# Computed Fermi velocity and density of states near the Fermi level of crystals that contain molybdenum

I calculated the Fermi velocity and density of states near the Fermi level of 6 crystals that contain molybdenum with r2SCAN+SOC in VASP, and the results are in the table below. The crystal structures were relaxed beforehand with a different method, r2SCAN. I added the mean atomic mass for comparison. It comes from the formula, not from the calculations.

```json
[
  {"crystal": "NbMo3", "structure": "Cmmm", "mean Fermi velocity (×10⁵ m/s)": 7.30, "mean atomic mass (u)": 95.2, "DOS within 0.2 eV of the Fermi level (states/eV per atom)": 0.47},
  {"crystal": "TiMoN2", "structure": "P-6m2", "mean Fermi velocity (×10⁵ m/s)": 2.41, "mean atomic mass (u)": 43.0, "DOS within 0.2 eV of the Fermi level (states/eV per atom)": 0.56},
  {"crystal": "WMoSiC", "structure": "Pmm2", "mean Fermi velocity (×10⁵ m/s)": 3.71, "mean atomic mass (u)": 80.0, "DOS within 0.2 eV of the Fermi level (states/eV per atom)": 0.46},
  {"crystal": "TaMoSi2", "structure": "R-3m", "mean Fermi velocity (×10⁵ m/s)": 3.88, "mean atomic mass (u)": 83.3, "DOS within 0.2 eV of the Fermi level (states/eV per atom)": 0.82},
  {"crystal": "WMo3", "structure": "Cmmm", "mean Fermi velocity (×10⁵ m/s)": 7.48, "mean atomic mass (u)": 117.9, "DOS within 0.2 eV of the Fermi level (states/eV per atom)": 0.54},
  {"crystal": "WMoN2", "structure": "Pmm2", "mean Fermi velocity (×10⁵ m/s)": 5.34, "mean atomic mass (u)": 77.0, "DOS within 0.2 eV of the Fermi level (states/eV per atom)": 0.52}
]
```

Crystals with a higher mean atomic mass mostly have a higher Fermi velocity as well. WMoSiC and WMoN2 go against this. The mean atomic mass of WMoSiC is higher (80.0 u against 77.0 u), but its Fermi velocity is lower than that of WMoN2 (3.71 ×10⁵ m/s against 5.34 ×10⁵ m/s).